### Density and mean nearest-neighbour distance of crystals that contain rubidium

The 16 crystals that contain rubidium in the table come with their density and mean nearest-neighbour distance. These are rSCAN results from VASP. The mean atomic mass is not a calculated result. It follows from the formula.

| crystal | structure | density (g/cm³) | mean nearest-neighbour distance (Å) | mean atomic mass (u) |
|---|---|---|---|---|
| RbTaN2 | R-3m | 8.389 | 2.3206 | 73.6 |
| Rb2TaNbO6 | Fm-3m | 6.755 | 2.1866 | 54.1 |
| Rb2NbSbO6 | Fm-3m | 6.079 | 2.1804 | 48.2 |
| RbBiTe2 | R-3m | 5.805 | 3.3036 | 137.4 |
| Rb2NbVO6 | Fm-3m | 5.490 | 2.1081 | 41.1 |
| RbBiS2 | R-3m | 5.168 | 2.9750 | 89.6 |
| RbCdSb | P4/nmm | 5.098 | 3.2256 | 106.5 |
| Rb2InCuF6 | Fm-3m | 4.898 | 2.2934 | 46.3 |
| Rb2InAgF6 | Fm-3m | 4.787 | 2.3199 | 50.8 |
| Rb2NaInF6 | Fm-3m | 4.376 | 2.2882 | 42.3 |
| RbCdBr3 | cubic perovskite | 4.347 | 2.9825 | 87.5 |
| RbCdBr3 | P6_3/mmc | 4.280 | 2.9891 | 87.5 |
| RbCdBr3 | P6_3mc | 4.280 | 2.9889 | 87.5 |
| RbSr2AsI2 | P-6m2 | 4.106 | 3.3630 | 98.2 |
| RbO | Immm | 3.830 | 2.1605 | 50.7 |
| Rb2CO3 | P6_3/mcm | 3.747 | 1.8331 | 38.5 |

The mean nearest-neighbour distance tends to follow the mean atomic mass. Higher values of one mostly come with higher values of the other. Compare RbO (mean atomic mass 50.7 u, mean nearest-neighbour distance 2.1605 Å) with Rb2NaInF6 (mean atomic mass 42.3 u, mean nearest-neighbour distance 2.2882 Å). Here the crystal with the higher mean atomic mass has the smaller mean nearest-neighbour distance.